We calculated the density of states near the Fermi level and volume per atom of 10 crystals that contain gold with PBEsol, using VASP, and collected the results in the table below. The mean atomic mass in the table was obtained directly from the formula and not from the calculations.

| crystal | structure | DOS within 0.2 eV of the Fermi level (states/eV per atom) | mean atomic mass (u) | volume per atom (Å³) |
|---|---|---|---|---|
| ScZrGaAu | F-43m | 1.360 | 100.72 | 18.916 |
| AuSbAsCl | R3m | 0.657 | 107.28 | 23.520 |
| ScInAu2 | Heusler | 0.445 | 138.43 | 18.681 |
| AuSn | Pnma | 0.419 | 157.84 | 21.352 |
| AgAuPd2Sn2 | P3m1 | 0.333 | 125.85 | 17.579 |
| Au3PdSn4 | P2/m | 0.333 | 146.52 | 21.708 |
| In3Ni2Au2Sn3 | P3m1 | 0.330 | 121.19 | 20.493 |
| Au3Sn | P6_3/mmc | 0.300 | 177.41 | 18.667 |
| AlCdAuO4 | R3m | 0.274 | 57.19 | 12.367 |
| AuH | wurtzite | 0.116 | 98.99 | 11.552 |

- In general, a higher density of states near the Fermi level went together with a larger volume per atom, although not in every case.
- The tendency did not hold for ScZrGaAu compared with Au3PdSn4: with a higher density of states near the Fermi level (1.360 states/eV per atom against 0.333 states/eV per atom), ScZrGaAu had a smaller volume per atom, 18.916 Å³ against 21.708 Å³.
- The extremes of the volume per atom were 23.520 Å³ for AuSbAsCl and 11.552 Å³ for AuH.